**Table of extinction coefficient at 193 nm, mean nearest-neighbour distance, refractive index at 589 nm and extinction coefficient at 589 nm for crystals of space group P4/mmm**

Each of the 6 crystals of space group P4/mmm in the table was calculated with SCAN in VASP, and the columns give the extinction coefficient at 193 nm, mean nearest-neighbour distance, refractive index at 589 nm and extinction coefficient at 589 nm that came out.

| crystal | extinction coefficient at 193 nm | mean nearest-neighbour distance (Å) | refractive index at 589 nm | extinction coefficient at 589 nm |
|---|---|---|---|---|
| TaAg3 | 1.943 | 2.75 | 2.85 | 3.59 |
| FeSi2 | 3.185 | 2.33 | 4.16 | 2.01 |
| FeRuSi4 | 2.859 | 2.35 | 3.94 | 1.69 |
| RuSi2 | 2.541 | 2.37 | 3.39 | 1.17 |
| ZrVN2 | 1.480 | 2.22 | 2.17 | 0.67 |
| SrCaSn2O6 | 0.446 | 2.18 | 1.97 | 0.00 |

The order by refractive index at 589 nm and the order by extinction coefficient at 193 nm are identical for all crystals in the table. Among these crystals, SrCaSn2O6 has the lowest extinction coefficient at 193 nm, 0.446, while FeSi2 has the highest extinction coefficient at 193 nm, 3.185.